### Computed minimum direct gap, effective electron mass and mean nearest-neighbour distance of selected crystals that contain yttrium

Listed are 12 crystals that contain yttrium with their minimum direct gap, effective electron mass and mean nearest-neighbour distance, as calculated by LAK in VASP 6.6.1. The mean atomic mass is not a result of the calculations but follows from the formula.

```
crystal   structure  minimum direct gap (eV)  electron mass (mₑ)  mean nearest-neighbour distance (Å)  mean atomic mass (u)
YAlN2         P-6m2                    0.979                 0.2                                2.170                 35.98
YAlN2           R3m                    3.133                 0.3                                1.998                 35.98
Y3Al2BN6       P3m1                    2.304                 0.3                                1.927                 34.63
YSc2InN4       P2/m                    1.437                 0.4                                2.310                 43.71
Y6ScInN8       R-3m                    1.475                 0.4                                2.422                 50.33
YScGaN3        P3m1                    2.396                 0.4                                2.268                 40.93
YGaN2          R-3m                    2.486                 0.5                                2.275                 46.66
LaYAl2O6     P4/mmm                    4.189                 0.5                                2.022                 37.78
LuYF6          P2/m                    7.893                 0.5                                2.210                 47.23
YNbO4          Cmmm                    2.862                 0.9                                2.036                 40.97
LaYAl2O6        R32                    5.194                 1.2                                2.002                 37.78
LuYAl2O6        R32                    6.039                 1.2                                1.962                 41.38
```

At the ends of the range of the mean nearest-neighbour distance stand Y6ScInN8 (2.422 Å) and Y3Al2BN6 (1.927 Å). A general tendency is seen: as the mean atomic mass becomes higher, the mean nearest-neighbour distance mostly becomes larger too. An exception is seen for LuYAl2O6 and YAlN2 (P-6m2): LuYAl2O6 has the higher mean atomic mass of the two (41.38 u against 35.98 u), yet its mean nearest-neighbour distance is smaller (1.962 Å against 2.170 Å).